### Bulk modulus, mean nearest-neighbour distance and Debye temperature of crystals of space group P-6m2 that contain tungsten

In the table that follows, each of 18 crystals of space group P-6m2 that contain tungsten is listed with its bulk modulus, mean nearest-neighbour distance and Debye temperature, as calculated in the unnamed code with r2SCAN.

| crystal | bulk modulus (GPa) | mean nearest-neighbour distance (Å) | elastic Debye temperature (K) |
|---|---|---|---|
| WMo2C3 | 376.63 | 2.194 | 743.9 |
| VWN2 | 369.21 | 2.117 | 709.7 |
| WN2 | 376.18 | 1.640 | 689.4 |
| W2MoC3 | 389.82 | 2.196 | 688.6 |
| NbW2CN2 | 379.89 | 2.193 | 655.6 |
| Nb2WCN2 | 325.79 | 2.187 | 649.7 |
| VW2N3 | 377.63 | 2.136 | 629.0 |
| NbW2C3 | 355.46 | 2.201 | 622.1 |
| HfNb2WN4 | 325.86 | 2.184 | 592.5 |
| VW3N4 | 384.50 | 2.146 | 591.6 |
| HfWN2 | 314.63 | 2.197 | 558.0 |
| TiCo6W | 274.74 | 2.443 | 540.0 |
| NbCo6W | 285.49 | 2.460 | 524.0 |
| W2SiC | 298.20 | 2.298 | 520.3 |
| W2MoN3 | 372.86 | 2.163 | 507.9 |
| TaCo6W | 291.89 | 2.460 | 497.4 |
| WP2 | 160.18 | 2.261 | 424.7 |
| W2SiGe | 220.73 | 2.521 | 406.5 |

The Debye temperature ranges from 406.5 K for W2SiGe up to 743.9 K for WMo2C3. There is a general tendency for the bulk modulus to be higher in crystals whose Debye temperature is higher, even if not every pair follows it. VWN2 and VW3N4 go against this tendency. VWN2 has the higher Debye temperature (709.7 K against 591.6 K), yet its bulk modulus is lower: 369.21 GPa against 384.50 GPa. The 6 crystals that contain carbon have a mean Debye temperature of 646.7 K, while the others average 555.9 K.